Work function and density of states near the Fermi level for a set of films with (100) faces

For 19 films with (100) faces, the work function and density of states near the Fermi level were calculated with PBEsol using Quantum ESPRESSO and are given below.

\begin{tabular}{lrrrr}
\hline
crystal & crystal structure & film & work function (eV) & DOS within 0.2 eV of the Fermi level (states/eV per atom) \\
\hline
Ca3TlHg(100) & – & 8 Å, Tl at the surface & 3.156 & 0.98 \\
Li4NiPdAs4(100) & C2/m & 6.3 Å & 3.317 & 0.21 \\
Ti2N(100) & rutile & 9.8 Å & 3.368 & 1.05 \\
Ti3AlSi2(100) & – & 10 Å, Al at the surface & 3.388 & 0.68 \\
CaSi(100) & Cmcm & 9.0 Å & 3.507 & 0.55 \\
Hf2Mo2CN(100) & Cmmm & 3.5 Å & 4.006 & 0.88 \\
TiGe2(100) & Fddd & 6.3 Å & 4.070 & 0.86 \\
CrFe4(100) & C2/m & 5.7 Å & 4.144 & 1.13 \\
HfNiGe2(100) & Pmn2\_1 & 7.8 Å & 4.253 & 0.54 \\
ZrCuSn2(100) & P4/nmm & 4.1 Å & 4.282 & 0.47 \\
InCo2Sb(100) & C2/m & 12.1 Å & 4.394 & 0.94 \\
WMoSi4(100) & C2/m & 15.7 Å & 4.521 & 0.30 \\
PdPtGe2(100) & Pmn2\_1 & 7.3 Å & 4.726 & 0.41 \\
CoNiSi2(100) & Pmn2\_1 & 9.4 Å & 4.776 & 0.42 \\
NiPt2Te3(100) & C2/m & 8.3 Å & 4.794 & 0.55 \\
TiNbO4(100) & – & 13 Å, O at the surface & 4.796 & 0.47 \\
Al3Ni2Pt(100) & Cmmm & 6.2 Å & 4.829 & 0.46 \\
Co2NiPt3(100) & C2/m & 19.6 Å & 5.491 & 1.19 \\
TiRuO4(100) & P-42\_1m & 7.0 Å & 6.342 & 0.78 \\
\hline
\end{tabular}

With 1.19 states/eV per atom, the density of states near the Fermi level of Co2NiPt3(100) is the highest in the table. That of Li4NiPdAs4(100), 0.21 states/eV per atom, is the lowest. Within this set, the work function gives no clear indication of the density of states near the Fermi level. Li4NiPdAs4(100) and Ti2N(100) have nearly the same work function (3.317 eV and 3.368 eV), but clearly different values of density of states near the Fermi level (0.21 states/eV per atom and 1.05 states/eV per atom).